## Volume per atom and density of states near the Fermi level for a set of crystals of space group C2/m that contain selenium

The table lists volume per atom and density of states near the Fermi level for 11 crystals of space group C2/m that contain selenium. All values were calculated with LDA in SIESTA 5.4.2.

| crystal | volume per atom (Å³) | DOS within 0.2 eV of the Fermi level (states/eV per atom) |
|---|---|---|
| Co3Se4 | 15.4 | 0.88 |
| V2CoSe4 | 15.9 | 0.74 |
| NbPt2Se6 | 20.7 | 0.61 |
| VPt2Te2Se4 | 21.6 | 0.58 |
| TaPtSe4 | 21.4 | 0.56 |
| PdPtSe2 | 18.7 | 0.56 |
| Ti2NbSe6 | 20.2 | 0.46 |
| TiTaSe2S2 | 19.3 | 0.43 |
| GaSbTe2Se | 26.8 | 0.34 |
| TaSnSe2S2 | 22.4 | 0.34 |
| NbSn2Se6 | 23.6 | 0.29 |

The volume per atom is largest for GaSbTe2Se and smallest for Co3Se4, at 26.8 Å³ and 15.4 Å³ respectively. As a rule, the entries with a higher density of states near the Fermi level are those with a smaller volume per atom.

Compare VPt2Te2Se4 with TiTaSe2S2. VPt2Te2Se4 has the higher density of states near the Fermi level, 0.58 states/eV per atom against 0.43 states/eV per atom, and still its volume per atom of 21.6 Å³ is larger than the 19.3 Å³ of TiTaSe2S2. Another case runs against the tendency. The density of states near the Fermi level of NbPt2Se6 (0.61 states/eV per atom) is higher than that of PdPtSe2 (0.56 states/eV per atom), whereas the volume per atom of NbPt2Se6 (20.7 Å³) is larger than the volume per atom of PdPtSe2 (18.7 Å³).